## Calculated band gaps of crystals of space group R3m that contain arsenic

This table covers 12 crystals of space group R3m that contain arsenic. The columns give band gaps, calculated with rSCAN in GPAW. The crystal structures were relaxed beforehand with PBEsol, a different method. The column for mean atomic mass is not a result of the calculations. It is taken from the formula.

| crystal | band gap (eV) | mean atomic mass (u) |
|---|---|---|
| InBAs2 | 0.0 | 68.87 |
| Al3AsS3 | 0.0 | 36.01 |
| GaInAsN | 0.0 | 68.37 |
| Cd2AsCl | 0.0 | 83.80 |
| GaInAsP | 0.3 | 72.61 |
| In2AsP | 0.5 | 83.88 |
| AlBSbAs | 0.9 | 58.62 |
| Tl3AsS3 | 1.0 | 112.03 |
| Bi3AsS3 | 1.3 | 114.01 |
| Ga2AsP | 1.5 | 61.34 |
| Sb3AsS3 | 1.7 | 76.63 |
| Al2AsP | 1.7 | 39.96 |

Here the band gap says little about the mean atomic mass. No clear trend is seen. The mean band gap is 0.2 eV for the 4 crystals that contain indium. It is 1.0 eV for the rest.